# Calculated formation energy, density and lattice parameter a for crystals of space group Ccce

The table lists the formation energy, density and lattice parameter a of 11 crystals of space group Ccce, calculated with PBEsol in VASP 6.6.1. Unlike the other columns, the mean atomic mass follows directly from the formula.

```
crystal,formation energy (eV/atom),density (g/cm³),a (Å),mean atomic mass (u)
PdSi4,-0.098,4.83,5.60,43.75
Y2WO6,-3.103,6.68,5.41,50.85
La2WO6,-3.083,7.03,5.72,61.96
GaSn4,0.033,7.04,6.44,108.91
CuSn4,-0.026,7.66,6.29,107.68
In4Cu,0.010,7.68,6.14,104.57
AgSn4,-0.024,7.77,6.57,116.54
AuSn4,-0.127,8.99,6.55,134.36
ZnPb4,0.089,10.60,6.84,178.84
Ag4Au,0.207,11.19,5.45,125.69
PdPb4,-0.126,11.56,6.71,187.04
```

Of all entries, ZnPb4 reaches the largest lattice parameter a (6.84 Å) and Y2WO6 the smallest (5.41 Å). Where the mean atomic mass is higher, the lattice parameter a is usually larger too. Compare Ag4Au with CuSn4: the mean atomic mass is 125.69 u against 107.68 u, while the lattice parameter a is 5.45 Å against 6.29 Å, so Ag4Au has the smaller lattice parameter a despite the higher mean atomic mass. The 4 crystals that contain tin have a mean lattice parameter a of 6.46 Å, the others one of 5.98 Å. Down the group, the lattice parameter a goes up and down: CuSn4 6.29 Å, AgSn4 6.57 Å, AuSn4 6.55 Å.